### Computed Fermi velocity and lattice parameter a for crystals with the hcp structure

Using GPAW 26.7.0, the Fermi velocity and lattice parameter a of 9 crystals with the hcp structure were calculated with SCAN. The results are tabulated below.

```
crystal  mean Fermi velocity (×10⁵ m/s)  a (Å)
Sc                                  2.3  3.329
Pd                                  2.6  2.738
Zr                                  3.3  3.231
Ta                                  5.2  2.853
Ru                                  7.3  2.698
Os                                  8.7  2.707
Cu                                 10.5  2.517
Tl                                 11.4  3.547
Sb                                 11.5  3.411
```

No consistent tendency links the lattice parameter a to the Fermi velocity among the listed crystals. The lattice parameter a ranges from 2.517 Å for Cu to 3.547 Å for Tl.